Calculated formation energy and minimum optical phonon frequency for crystals of three elements

The table below lists the formation energy and minimum optical phonon frequency of 9 crystals of three elements, calculated with MACE-MPA-0 in MACE.

| crystal | formation energy (eV/atom) | min. optical phonon at Γ (cm⁻¹) |
|---|---|---|
| IrMoSi (half-Heusler) | -0.2892 | 224.74 |
| HfWSi4 (Amm2) | -0.2294 | 54.66 |
| YAlAs2 (P3m1) | -0.6279 | 45.60 |
| CoPt2Rh (C2/m) | -0.0074 | 96.80 |
| LuScO3 (C2/m) | -3.6948 | 62.60 |
| CaSO4 (Cmcm) | -2.3821 | 67.38 |
| Ag3BrCl2 (P-6m2) | -0.4793 | -33.12 |
| SiSnSe4 (Cmmm) | -0.0832 | -58.60 |
| Nb2Al3Co3 (P-4m2) | -0.2344 | 71.10 |

Within this set, the minimum optical phonon frequency does not follow the formation energy in any clear way. The highest minimum optical phonon frequency in the table belongs to IrMoSi, with 224.74 cm⁻¹. The lowest belongs to SiSnSe4, with -58.60 cm⁻¹.

A phonon frequency reported as negative in the table is an imaginary frequency. We conclude that the structure cannot be stable in the form considered.